Using UPET with PET-OMat-S, defect formation energy and outward shift of the neighbours were calculated for 14 indium vacancies. The table gives the results.

\begin{tabular}{lrrrr}
\hline
crystal & crystal structure & defect & defect formation energy (eV) & mean outward shift of neighbours (Å) \\
\hline
KIn9Co2 & P6/mmm & In vacancy (2-fold site), cell of 23 atoms & 1.30 & 0.055 \\
In7Sb2As5 & Immm & In vacancy (site 2 of 4), cell of 27 atoms & 1.36 & 0.091 \\
InAlSb2 & P3m1 & In vacancy, cell of 35 atoms & 2.05 & -0.408 \\
GaIn4Sb5 & I-4 & In vacancy, cell of 29 atoms & 2.09 & -0.422 \\
GaInAs2 & R3m & In vacancy, cell of 27 atoms & 2.72 & -0.359 \\
AlGaIn2As4 & R3m & In vacancy (site 2 of 2), cell of 31 atoms & 2.82 & -0.265 \\
InP & zinc blende & In vacancy, cell of 31 atoms & 3.69 & -0.169 \\
Al3InN4 & P3m1 & In vacancy (site 2 of 2), cell of 47 atoms & 4.74 & 0.081 \\
GaInN2 & P3m1 & In vacancy (site 1 of 3), cell of 35 atoms & 5.56 & 0.111 \\
InN & zinc blende & In vacancy, cell of 31 atoms & 6.09 & 0.243 \\
Al2GaInO6 & R3 & In vacancy, cell of 39 atoms & 7.30 & 0.111 \\
ZnAlInO4 & Imma & In vacancy, cell of 27 atoms & 7.36 & 0.074 \\
Mg2AlIn3O8 & R-3m & In vacancy, cell of 27 atoms & 7.64 & 0.166 \\
In2O3 & Ia-3 & In vacancy (site 2 of 2), cell of 39 atoms & 8.75 & 0.222 \\
\hline
\end{tabular}

Of all entries, the In vacancy in In2O3 has the highest defect formation energy (8.75 eV) and the In vacancy in KIn9Co2 the lowest (1.30 eV). A larger outward shift of the neighbours tends to come with a higher defect formation energy in this set. Not every pair fits. The In vacancy in In7Sb2As5 has 0.091 Å for the outward shift of the neighbours and the In vacancy in AlGaIn2As4 has −0.265 Å, but the defect formation energy of the In vacancy in In7Sb2As5 (1.36 eV) is lower than that of the In vacancy in AlGaIn2As4 (2.82 eV). The In vacancy in KIn9Co2 is a further exception: its outward shift of the neighbours of 0.055 Å is larger than the −0.422 Å of the In vacancy in GaIn4Sb5, yet its defect formation energy, 1.30 eV, is lower than that of the In vacancy in GaIn4Sb5 (2.09 eV).